## Calculated bulk modulus and volume per atom for crystals that contain tantalum

Here are 18 crystals that contain tantalum. For each one we give the bulk modulus and volume per atom, calculated with HSE06 in the unnamed code.

| crystal | structure | bulk modulus (GPa) | volume per atom (Å³) |
|---|---|---|---|
| TaMo7 | P4/mmm | 279.48 | 15.68 |
| Y2TaP3O | Immm | 120.55 | 19.68 |
| HfTaSi | P4/nmm | 175.08 | 17.76 |
| TaNb2N3 | R32 | 358.97 | 10.66 |
| TaW2N3 | R32 | 403.13 | 10.24 |
| Ti7TaC4 | R3m | 161.89 | 13.26 |
| Ba2TiTaO6 | Fm-3m | 183.17 | 13.15 |
| TaWMo2N4 | Amm2 | 388.14 | 10.12 |
| Ta3MoN4 | P-6m2 | 374.45 | 10.47 |
| TaN | WC type | 373.48 | 10.67 |
| Ta2Ni | I4/mcm | 232.70 | 15.45 |
| TaVB4 | Pmma | 315.56 | 8.41 |
| TaV2 | cubic Laves | 219.96 | 14.75 |
| HfTa3C4 | Pmmm | 324.13 | 11.32 |
| TaW2Mo3 | P4/mmm | 289.79 | 15.91 |
| Sc2TaNbO8 | P2 | 189.66 | 11.59 |
| Ta6AlNi | Pm-3 | 199.13 | 16.80 |
| Y2TaAs3O | Immm | 110.14 | 21.14 |

Of all crystals here, TaW2N3 has the highest bulk modulus: 403.13 GPa. Y2TaAs3O has the lowest bulk modulus: 110.14 GPa. In most cases a larger volume per atom goes with a lower bulk modulus. Take TaW2Mo3 and Ba2TiTaO6. The volume per atom of TaW2Mo3 is larger, 15.91 Å³ against 13.15 Å³. But its bulk modulus is higher, 289.79 GPa against 183.17 GPa. The same happens with TaMo7 and Sc2TaNbO8. TaMo7 has a larger volume per atom than Sc2TaNbO8 (15.68 Å³ vs. 11.59 Å³). But the bulk modulus of TaMo7 is higher: 279.48 GPa vs. 189.66 GPa. Among the crystals that contain nitrogen, 5 in all, the mean bulk modulus is 379.63 GPa. Among the others it is 215.48 GPa.